We calculated the formation energy, volume per atom and density for 10 crystals that contain sulfur and collected the results in the table below. The method was PET-OMat-S+D3(BJ), and the program was UPET 0.3.1. It is worth keeping in mind that these calculations said nothing about whether every crystal here can be made. Some are known only on paper.

| crystal | structure | formation energy (eV/atom) | volume per atom (Å³) | density (g/cm³) |
|---|---|---|---|---|
| CsInS3 | P2_1/c | -0.83 | 31.845 | 3.587 |
| Ga2TeS | P-6m2 | -0.45 | 25.655 | 4.840 |
| GaIn5Se5S | Cm | -0.51 | 28.069 | 5.279 |
| ScSbTe2S | R3m | -0.70 | 27.256 | 5.532 |
| HgSnS3 | R-3 | -0.39 | 22.645 | 6.093 |
| Bi2Sb2Te3S3 | Cm | -0.26 | 28.725 | 6.593 |
| Hf2Se3S | P3m1 | -1.43 | 23.597 | 7.341 |
| W2Se3S | P2/m | -0.65 | 19.387 | 9.089 |
| W2Se3S | P-6m2 | -0.65 | 19.359 | 9.101 |
| W2Se3S | P-3m1 | -0.65 | 19.355 | 9.103 |

Looking down the density column, we found the largest value for W2Se3S (P-3m1) (9.103 g/cm³) and the smallest for CsInS3 (3.587 g/cm³). When we sorted the crystals by volume per atom, the density mostly went the other way: where the volume per atom was larger, the density was usually lower. Not all crystals followed this. Compared with Ga2TeS, Bi2Sb2Te3S3 had a larger volume per atom, 28.725 Å³ against 25.655 Å³, and still a higher density, 6.593 g/cm³ against 4.840 g/cm³. The atoms of Bi2Sb2Te3S3 weighed 114 u on average, while those of Ga2TeS weighed 75 u. This difference in mass was why Bi2Sb2Te3S3 was the denser crystal, even with its larger volume per atom, because density is the mean atomic mass over the volume per atom. We split the table into two groups. The 3 crystals that contain tungsten had a mean density of 9.098 g/cm³, and the rest had a mean of 5.609 g/cm³.